### Calculated substitution energy and maximum gap near the Fermi level of tantalum-doped crystals that contain sulfur

Listed are 8 tantalum-doped crystals that contain sulfur together with their substitution energy and maximum gap near the Fermi level. The numbers come from calculations with PBE+D3(BJ), run in GPAW.

```
crystal    crystal structure                      defect  substitution energy (eV)  max. gap near the Fermi level (eV)
HfSeS                   P3m1  Ta-doped, cell of 27 atoms                       2.0                                0.23
ZrSnSe3S                  Cm  Ta-doped, cell of 36 atoms                       1.8                                0.25
WMo3Se4S4               P3m1  Ta-doped, cell of 36 atoms                      −0.1                                0.29
TiSn2S6                P-3m1  Ta-doped, cell of 36 atoms                       0.7                                0.39
W3MoSe7S                P3m1  Ta-doped, cell of 36 atoms                      −0.6                                0.49
W4Te3S5                   Cm  Ta-doped, cell of 24 atoms                      −0.9                                0.51
WMoSe2S2                P3m1  Ta-doped, cell of 24 atoms                      −0.7                                0.51
WMo3S8                  Pmm2  Ta-doped, cell of 24 atoms                      −0.5                                0.60
```

The maximum gap near the Fermi level spans a range from 0.23 eV for Ta-doped HfSeS up to 0.60 eV for Ta-doped WMo3S8, which mark the smallest and largest values in the set. By and large, the substitution energy and the maximum gap near the Fermi level move in opposite directions here: where the substitution energy is higher, the maximum gap near the Fermi level is usually smaller.

A case that breaks the pattern is Ta-doped WMo3S8. Its substitution energy of −0.5 eV is higher than the −0.9 eV of Ta-doped W4Te3S5, and yet its maximum gap near the Fermi level, at 0.60 eV, is larger than the 0.51 eV of Ta-doped W4Te3S5. If you separate out the 5 crystals that contain tungsten, their mean maximum gap near the Fermi level comes to 0.48 eV. The remaining crystals have a mean of 0.29 eV. These are neutral defects. Any atom added or removed is taken from or given to the pure element.